Calculated elastic constant C44, bulk modulus and minimum optical phonon frequency for crystals that contain nickel

Each row is one of 9 crystals that contain nickel. The columns hold the elastic constant C44, bulk modulus and minimum optical phonon frequency. We calculated them in MACE with MACE-MPA-0.

<table>
<tr><th>crystal</th><th>structure</th><th>C44 (GPa)</th><th>bulk modulus (GPa)</th><th>min. optical phonon at Γ (cm⁻¹)</th></tr>
<tr><td>FeNi6Pt</td><td>P4/mmm</td><td>126.09</td><td>211.92</td><td>115.36</td></tr>
<tr><td>FeNi4Pd2Pt</td><td>P4mm</td><td>111.42</td><td>198.80</td><td>100.94</td></tr>
<tr><td>Al2NiW</td><td>Heusler</td><td>60.53</td><td>185.10</td><td>157.45</td></tr>
<tr><td>CdNiO2</td><td>Fd-3m</td><td>80.36</td><td>173.55</td><td>108.57</td></tr>
<tr><td>TaAl2Ni</td><td>I-4m2</td><td>55.74</td><td>155.99</td><td>111.10</td></tr>
<tr><td>TiAl2Ni</td><td>Heusler</td><td>78.78</td><td>149.73</td><td>151.05</td></tr>
<tr><td>Ni6Pt2Si3Ge</td><td>P3m1</td><td>33.58</td><td>137.39</td><td>42.40</td></tr>
<tr><td>In2NiCu2Au</td><td>P3m1</td><td>20.20</td><td>111.06</td><td>57.30</td></tr>
<tr><td>Al4CoNi</td><td>P4/nmm</td><td>48.80</td><td>107.94</td><td>88.10</td></tr>
</table>

FeNi6Pt has the highest elastic constant C44 in the table, at 126.09 GPa. In2NiCu2Au has the lowest elastic constant C44, at 20.20 GPa. In most cases a higher bulk modulus goes with a higher elastic constant C44. Take Al2NiW and CdNiO2. The bulk modulus of Al2NiW is higher, 185.10 GPa against 173.55 GPa. But its elastic constant C44 is lower, 60.53 GPa against 80.36 GPa. The mean elastic constant C44 is 90.36 GPa for the 3 crystals that contain platinum. It is 57.40 GPa for all the others.